# Crystals of space group Fm-3m: effective electron mass, bulk modulus and volume per atom

We ran PBE calculations in VASP 6.6.1 on 19 crystals of space group Fm-3m, and the table shows the resulting effective electron mass, bulk modulus and volume per atom.

```
crystal     electron mass (mₑ)  bulk modulus (GPa)  volume per atom (Å³)
BaCaSn2O6                0.167               141.3                14.034
Ca6SbAsN2                0.214                59.1                22.448
Cs2AgSbBr6               0.270                21.2                36.715
Rb2CaZnBr6               0.317                23.5                33.600
Ba2MgTeO6                0.328               112.5                13.834
K2NbSbO6                 0.338               162.8                12.989
Sr2TiPbO6                0.373               138.0                13.860
Cs2CdHgF6                0.398                51.4                19.685
Cs2NaYF6                 0.467                30.9                19.400
Li6CdCl8                 0.488                27.0                19.070
BaCaZr2O6                0.519               153.1                14.659
Rb2SiF6                  0.545                18.2                17.730
Rb2PtBr6                 0.573                 9.9                34.514
SrTi2SnO6                0.623               171.7                12.272
Cs2SnCl6                 0.677                 8.7                34.367
FePb2H6                  0.678                52.8                11.284
Cs2CaHgF6                0.722                48.6                19.819
KLaHf2O6                 3.812               169.3                14.066
Cs2NiF6                  5.097                16.1                20.802
```

Crystals with a larger volume per atom mostly have a lower bulk modulus, although the trend is not strict. Ca6SbAsN2 and Rb2SiF6 break the pattern: Ca6SbAsN2 has the larger volume per atom of the two (22.448 Å³ versus 17.730 Å³), and still its bulk modulus (59.1 GPa) is higher than that of Rb2SiF6 (18.2 GPa).

Taken as a group, the 7 crystals that contain oxygen have a mean bulk modulus of 149.8 GPa, the others one of 30.6 GPa. Looking at the bulk modulus, the values span from 8.7 GPa for Cs2SnCl6 to 171.7 GPa for SrTi2SnO6.